### Elastic constant C44 and volume per atom of crystals of space group P-6m2

Below are 8 crystals of space group P-6m2 with their elastic constant C44 and volume per atom, calculated with PW91 using SIESTA. No calculation was needed for the mean atomic mass. It is fixed by each formula.

```
crystal   C44 (GPa)  mean atomic mass (u)  volume per atom (Å³)
Na3BrCl2          5                 36.63                24.524
TaInO2           22                 81.94                14.390
Ge2PbC           29                 91.12                22.287
ZnCdAsCl         18                 72.04                25.800
KHfPBr2          17                 81.67                31.434
NbMoN2           99                 54.22                10.528
Ge2SnC           43                 69.00                20.584
K10IN3            4                 39.99                36.917
```

NbMoN2 has the highest elastic constant C44 in the table, at 99 GPa. K10IN3 has the lowest elastic constant C44, at 4 GPa. As a rule, a higher elastic constant C44 comes with a smaller volume per atom here, with some exceptions. Ge2PbC and TaInO2 go against this. Ge2PbC has the higher elastic constant C44 (29 GPa against 22 GPa), yet its volume per atom is larger (22.287 Å³ against 14.390 Å³).